**The volume per atom and density of states near the Fermi level of crystals of space group P6/mmm**

For 10 crystals of space group P6/mmm, the volume per atom and density of states near the Fermi level were calculated with LDA, using GPAW 26.7.0. The table collects the results.

| crystal | volume per atom (Å³) | DOS within 0.2 eV of the Fermi level (states/eV per atom) |
|---|---|---|
| RbLi4La | 33.0 | 0.9 |
| LaPd5 | 17.5 | 0.8 |
| CaPd5 | 17.0 | 0.8 |
| CaZn5 | 15.9 | 0.3 |
| Ti4Al3 | 15.4 | 0.6 |
| CaCu5 | 14.0 | 0.4 |
| YCu5 | 13.8 | 0.5 |
| LiCu2 | 11.8 | 0.3 |
| HfNbB4 | 9.2 | 0.2 |
| TiB2 | 8.2 | 0.1 |

- As a rule, though not without exceptions, a larger volume per atom goes with a higher density of states near the Fermi level in this table.
- The tendency does not hold for CaZn5 and YCu5. The volume per atom of CaZn5 is larger (15.9 Å³ against 13.8 Å³), but its density of states near the Fermi level is lower (0.3 states/eV per atom against 0.5 states/eV per atom).
- Of all entries, RbLi4La shows the largest volume per atom and TiB2 the smallest volume per atom.